## Calculated values of band gaps for crystals that contain germanium

Calculations with mBJ in VASP supply the band gaps of 19 crystals that contain germanium, and the table collects the results. The structures used here were not relaxed with the same method but had been relaxed beforehand with r2SCAN. Mean atomic mass is included for comparison, but it comes from the formula and not from the calculations.

| crystal | structure | mean atomic mass (u) | band gap (eV) |
|---|---|---|---|
| Ag2GePbTe4 | Ama2 | 126 | 1.00 |
| GeBi2Te2S2 | Imm2 | 116 | 0.00 |
| GeSn2Te3 | P-3m1 | 115 | 0.30 |
| ScGeBiTe2S2 | Imm2 | 92 | 0.00 |
| Sc2GeTe3Se | Imm2 | 89 | 0.45 |
| Si5Ge5Sn2 | Cm | 62 | 0.57 |
| Hf3GeO8 | P-43m | 61 | 6.15 |
| K2GePbO4 | C2 | 53 | 4.15 |
| Hf2TiGeO8 | Cm | 50 | 3.83 |
| SiGe | zinc blende | 50 | 1.19 |
| Zr2HfGeO8 | C222 | 47 | 4.68 |
| HfSiGe2O8 | Pmmm | 40 | 3.39 |
| Ge3N4 | I-43d | 39 | 3.31 |
| Si2GeSnO8 | Pm | 31 | 4.09 |
| Mg3CdSi2Ge2N8 | P1 | 31 | 3.57 |
| Si3Ge3N8 | Pm | 30 | 4.52 |
| Ti2GeO6 | C222 | 29 | 4.65 |
| Si3GeO8 | Pmmm | 24 | 5.74 |
| Li2GeO3 | Cmc2_1 | 22 | 5.88 |

If we order the crystals by mean atomic mass, we see that those with a higher mean atomic mass mostly have a smaller band gap, though not in every case. A counterexample is provided by Hf3GeO8, whose mean atomic mass of 61 u is higher than the 31 u of Mg3CdSi2Ge2N8, while its band gap (6.15 eV) is nevertheless larger than the 3.57 eV of Mg3CdSi2Ge2N8. Although Si5Ge5Sn2 and Hf3GeO8 hardly differ in mean atomic mass (62 u and 61 u), they are clearly apart in band gap, the values being 0.57 eV for Si5Ge5Sn2 and 6.15 eV for Hf3GeO8.